This step of the workflow collects the minimum direct gap and ionisation energy of 13 films that contain aluminium, each calculated with HSEsol using VASP. Before these calculations, the structures had been relaxed with a different method, r2SCAN.

```
crystal,crystal structure,film,minimum direct gap (eV),ionisation energy (eV)
Al2Ga3SbAs3N3(10-10),P31m,15.4 Å,0.85,4.73
AlIn2As3(100),I-4m2,8.4 Å,1.71,5.47
Al3As2P(11-20),P3m1,7.9 Å,2.11,6.00
Y2ScAlO6(11-20),P-6m2,3.5 Å,5.04,6.92
AlInAs2(11-20),P3m1,6.2 Å,1.92,5.78
AlBN2(11-20),P3m1,8.6 Å,3.94,6.00
AlAs(110),zinc blende,4.0 Å,2.90,6.21
Al3In2P5(11-20),R3m,8.0 Å,2.28,6.00
AlGa4P5(11-20),R3m,7.7 Å,2.30,5.93
ScAl2InN4(11-20),P3m1,5.0 Å,2.03,5.26
AlGeP(11-20),P3m1,9.8 Å,0.93,5.41
Al3AsPN(11-20),P3m1,5.5 Å,1.43,5.75
Al4InSb4P(100),I-4,19.2 Å,1.15,5.34
```

Of the crystals in the table, Y2ScAlO6(11-20) has the highest ionisation energy, at 6.92 eV, and Al2Ga3SbAs3N3(10-10) has the lowest, at 4.73 eV. The minimum direct gap mostly follows the ionisation energy, so that a higher ionisation energy tends to come with a larger minimum direct gap. One exception is Al3AsPN(11-20) compared with ScAl2InN4(11-20): its ionisation energy is higher, 5.75 eV against 5.26 eV, but its minimum direct gap of 1.43 eV is smaller than the 2.03 eV of ScAl2InN4(11-20). Likewise, Al3As2P(11-20) has a higher ionisation energy than AlGa4P5(11-20) (6.00 eV and 5.93 eV), while its minimum direct gap is smaller than that of AlGa4P5(11-20) (2.11 eV and 2.30 eV).